This section looks at 11 crystals of space group Pa-3. For each of them, the band gap and lattice parameter a were calculated with LAK, using VASP 6.6.1.

```
crystal  band gap (eV)  a (Å)
PbO2             0.000  5.438
OsTe2            0.281  6.520
PtAs2            0.299  6.083
OsSe2            0.350  6.043
OsS2             0.591  5.693
PtN2             1.438  4.878
SnO2             1.742  5.141
GeO2             2.035  4.723
MgH2             3.468  4.788
MgO2             4.753  4.841
SiO2             5.478  4.457
```

The largest band gap is found for SiO2 and the smallest for PbO2, with values of 5.478 eV and 0.000 eV. When the crystals are compared, those with a larger band gap usually show a smaller lattice parameter a, though there may be exceptions.

An exception is PtAs2: its band gap is larger than that of PbO2 (0.299 eV against 0.000 eV), yet its lattice parameter a is larger (6.083 Å against 5.438 Å). MgO2 and GeO2 also go against the tendency. Although MgO2 has a larger band gap than GeO2, at 4.753 eV versus 2.035 eV, the lattice parameter a of MgO2 is larger, with 4.841 Å against 4.723 Å for GeO2. The mean band gap is 0.407 eV for the 3 crystals that contain osmium and 2.402 eV for the others. The series OsS2 0.591 eV, OsSe2 0.350 eV, OsTe2 0.281 eV changes only one element, which moves down a group of the periodic table. The band gap decreases at each step.